**The formation energy and mean nearest-neighbour distance of crystals that contain oxygen from calculation**

Collected below are the formation energy and mean nearest-neighbour distance of 15 crystals that contain oxygen, obtained from MACE-MPA-0 calculations carried out with MACE.

\begin{tabular}{lrrr}
\hline
crystal & structure & formation energy (eV/atom) & mean nearest-neighbour distance (Å) \\
\hline
ZrTeO & half-Heusler & -0.839 & 2.7983 \\
PbO & NiAs type & -1.022 & 2.6302 \\
Y2O3 & R-3c & -3.664 & 2.2524 \\
Ba2HfTaO6 & P4/mmm & -3.250 & 2.2519 \\
Na4SnO3 & Cc & -1.507 & 2.1934 \\
SrHf2SnO6 & Pmm2 & -3.093 & 2.1230 \\
LuScO3 & R3 & -3.750 & 2.1034 \\
HfNbO4 & P-42\_1m & -3.107 & 2.0545 \\
Sc2O3 & P-42\_1c & -3.529 & 2.0166 \\
Hf3GeO8 & P2/m & -3.171 & 2.0076 \\
Ti2TaRuO8 & Immm & -2.638 & 1.9851 \\
ZnAl2Ga2CdO8 & Imm2 & -2.254 & 1.9674 \\
BaGeO3 & P2\_12\_12\_1 & -2.436 & 1.9453 \\
LiGaO2 & P4/mmm & -1.941 & 1.9407 \\
Li2SO4 & P2\_1/c & -2.067 & 1.6245 \\
\hline
\end{tabular}

No clear relation between formation energy and mean nearest-neighbour distance emerges from this table.